Table of maximum lasting d-shell moment and quasiparticle mass enhancement for crystals that contain rhodium

This table covers 13 crystals that contain rhodium. Listed are maximum lasting d-shell moment and quasiparticle mass enhancement, calculated at the PBEsol+DMFT level with w2dynamics. All structures had been relaxed with PBEsol before these calculations. The DMFT results are for the paramagnetic state at 600 K.

| crystal | structure | max. lasting moment of a d shell (μB) | mass enhancement |
|---|---|---|---|
| FeRh2S4 | C2/m | 0.835 | 2.0 |
| LaRh2Ge2 | I4/mmm | 0.070 | 1.1 |
| Co2NiRh | Pmm2 | 0.906 | 2.2 |
| FeRh2Te4 | P-1 | 1.191 | 2.3 |
| CoRh | Amm2 | 0.841 | 1.9 |
| Zr3Al3PdRh2 | P-62m | 0.023 | 1.0 |
| In2Rh | I4/mcm | 0.049 | 1.1 |
| CrRh3 | Cu3Au type | 1.630 | 2.4 |
| FeRh2Se4 | P-1 | 1.339 | 2.6 |
| Li2GaRh | F-43m | 0.028 | 1.1 |
| Co3Rh | Cu3Au type | 0.736 | 2.1 |
| CaRh2O6 | P-31m | 0.441 | 1.3 |
| V4Fe7RhSi4 | P-43m | 0.650 | 1.8 |

- Quasiparticle mass enhancement and maximum lasting d-shell moment tend to rise together: where quasiparticle mass enhancement is larger, maximum lasting d-shell moment is usually larger.
- The tendency does not hold for Co3Rh and CoRh. With quasiparticle mass enhancement values of 2.1 and 1.9, the maximum lasting d-shell moment of Co3Rh is smaller: 0.736 μB against 0.841 μB.
- Mean maximum lasting d-shell moment is 1.004 μB for the 4 crystals that contain iron and 0.525 μB for the rest.